Change in volume per atom, substitution energy and distance to the site's neighbours of point defects in crystals that contain aluminium

I run HSE06 calculations in the unnamed code for 14 point defects in crystals that contain aluminium, and the table shows the resulting change in volume per atom, substitution energy and distance to the site's neighbours.

\begin{tabular}{lrrrrr}
\hline
crystal & crystal structure & defect & change in volume (\%) & substitution energy (eV) & mean distance to neighbours (Å) \\
\hline
AlN & wurtzite & Cl-doped, cell of 72 atoms & 2.420 & 8.7 & 2.3862 \\
MgAl2O4 & Cmcm & Se-doped, cell of 70 atoms & 3.363 & 8.0 & 2.2646 \\
Al4C3 & R-3m & Sb-doped, cell of 63 atoms & 3.917 & 6.4 & 2.4414 \\
AlCo & CsCl type & Pb-doped, cell of 32 atoms & 3.040 & 4.5 & 2.5255 \\
AlAgTe2 & I-42d & Hg-doped, cell of 32 atoms & 0.985 & 1.9 & 2.8090 \\
TaAl3 & I4/mmm & As-doped, cell of 36 atoms & 0.127 & 1.4 & 2.8373 \\
Al5Mo & R-3c & Hg-doped, cell of 48 atoms & 0.987 & 1.1 & 2.8451 \\
AlAs & NiAs type & Ga-doped, cell of 48 atoms & 0.277 & 0.8 & 2.6503 \\
NbAlRu2 & Heusler & Ga-doped, cell of 32 atoms & 0.042 & 0.6 & 2.6648 \\
Zn2Al7 & P-31m & Cd-doped, cell of 27 atoms & 1.815 & 0.4 & 2.8973 \\
AlGa8Ni6 & R-3 & Ge-doped, cell of 30 atoms & -0.096 & 0.4 & 2.3916 \\
TiAl2 & I4\_1/amd & Ge-doped, cell of 24 atoms & -0.386 & 0.2 & 2.8282 \\
La2MgZn3Al4 & P-4m2 & Hg-doped, cell of 30 atoms & 1.057 & 0.2 & 2.6891 \\
Mn2Al & I4/mmm & Co-doped, cell of 27 atoms & -0.095 & -1.2 & 2.4187 \\
\hline
\end{tabular}

Crystals with a larger change in volume per atom mostly have a higher substitution energy as well, though not without exception. Cd-doped Zn2Al7 and As-doped TaAl3 go against this: Cd-doped Zn2Al7 has the larger change in volume per atom (1.815 % against 0.127 %), yet its substitution energy is lower, 0.4 eV against 1.4 eV. Of all the crystals here, Cl-doped AlN comes out with the highest substitution energy (8.7 eV), while Co-doped Mn2Al has the lowest (-1.2 eV).